Results on lattice parameter a and density for crystals of the CsCl type

The following table gives calculated values for 10 crystals of the CsCl type. The lattice parameter a and density were computed with PBE+SOC, and all runs were performed with VASP.

```
crystal  a (Å)  density (g/cm³)
AlCo      2.85            6.152
AlRh      3.00            7.974
AlCu      2.99            5.597
GaRu      3.03           10.203
ZrRu      3.27            9.130
HfRu      3.24           13.618
VRu       3.00            9.322
AlNi      2.89            5.872
NbRu      3.18           10.017
ScRu      3.21            7.303
```

The table shows a tendency for lattice parameter a and density to increase together, though not without exceptions. The comparison of ZrRu with GaRu runs against this tendency. Although the lattice parameter a of ZrRu is larger, at 3.27 Å compared with 3.03 Å, its density of 9.130 g/cm³ is lower than the 10.203 g/cm³ of GaRu. A further exception is found for ScRu and VRu. The lattice parameter a of ScRu is larger (3.21 Å against 3.00 Å), yet its density is lower than that of VRu (7.303 g/cm³ against 9.322 g/cm³). For AlCu and VRu, the lattice parameters a agree closely, at 2.99 Å and 3.00 Å, whereas the densities, 5.597 g/cm³ and 9.322 g/cm³, are clearly distinct. Taking separately the 6 crystals that contain ruthenium, one obtains a mean density of 9.932 g/cm³. The other crystals give a mean of 6.399 g/cm³. The highest density in the table belongs to HfRu (13.618 g/cm³), the lowest to AlCu (5.597 g/cm³).